**Computed substitution energy, distance to the site's neighbours and maximum gap near the Fermi level for a set of point defects in crystals that contain selenium**

What follows is a table of 12 point defects in crystals that contain selenium together with their substitution energy, distance to the site's neighbours and maximum gap near the Fermi level, each value calculated with rVV10 in the unnamed code.

```
crystal      crystal structure                      defect  substitution energy (eV)  mean distance to neighbours (Å)  max. gap near the Fermi level (eV)
Al4Se3S                   P3m1  Sn-doped, cell of 32 atoms                       1.8                            2.694                                1.00
W2TeSe3                   Imm2   V-doped, cell of 24 atoms                      -0.4                            2.538                                0.72
GeSe                      Pnma  Mn-doped, cell of 32 atoms                       0.5                            2.570                                0.70
W4Se7S                      Pm   I-doped, cell of 24 atoms                       1.6                            2.842                                0.68
SiSe2                     Ibam   V-doped, cell of 36 atoms                      -0.2                            2.367                                0.67
WSe2                  P6_3/mmc  Hf-doped, cell of 24 atoms                      -0.9                            2.647                                0.61
HfSe2                CdI2 type   I-doped, cell of 27 atoms                       0.2                            3.003                                0.59
MoSe2                 P6_3/mmc  Zr-doped, cell of 24 atoms                      -0.7                            2.660                                0.51
W3MoSe8                  P-6m2   P-doped, cell of 48 atoms                       1.0                            2.432                                0.47
InSe                       R3m  Cu-doped, cell of 28 atoms                       2.8                            2.766                                0.37
WMo2Te4Se2               P-6m2   P-doped, cell of 36 atoms                       0.3                            2.394                                0.25
Ge2Sb4Te7Se                 Cm  Sn-doped, cell of 28 atoms                      -0.3                            3.147                                0.24
```

The distance to the site's neighbours gives little indication of the maximum gap near the Fermi level here, since the two do not follow each other in any clear way. If the crystals that contain tellurium are taken separately, their 3 values of maximum gap near the Fermi level average 0.40 eV, whereas the others average 0.62 eV. The defect energies are for neutral defects, where atoms are exchanged with the pure elements.